## Comparing bulk modulus, elastic constant C44 and refractive index across crystals of space group R3m

Below are 15 crystals of space group R3m. Their bulk modulus, elastic constant C44 and refractive index come from calculations with PBE in the unnamed code.

```
crystal       bulk modulus (GPa)  C44 (GPa)  long-wavelength refractive index
SiC                       213.02        160                             2.667
Sc3AlInN5                 197.93        104                             2.995
YSc3InN5                  180.91        102                             3.219
Sc3AlGaN5                 207.67        102                             2.998
YSc2InN4                  176.56         91                             3.132
YSc2GaN4                  184.13         80                             3.185
ZnBe3Se3S                  73.78         41                             2.468
Al5As2P3                   76.10         39                             2.938
Al2AsP                     74.52         38                             2.960
MgZn4S5                    65.82         24                             2.348
BaSrCa2N2Cl2               49.52         24                             2.217
BaCaNCl                    46.51         20                             2.263
MgZn2Cd2S5                 58.29         19                             2.364
ZnPbSeS                    40.09         10                             2.960
LiYTe2                     18.01          2                             2.310
```

- Crystals with a higher bulk modulus mostly have a higher refractive index as well. This is a trend, not a strict rule.
- SiC and YSc2InN4 go against this trend. The bulk modulus of SiC is higher (213.02 GPa against 176.56 GPa). But its refractive index is lower (2.667 against 3.132).
- We split the table into two groups. The 5 crystals that contain scandium have a mean refractive index of 3.106. The others average 2.550.
- In the table, the refractive index ranges from 2.217 for BaSrCa2N2Cl2 to 3.219 for YSc3InN5. So YSc3InN5 has the highest refractive index and BaSrCa2N2Cl2 the lowest refractive index.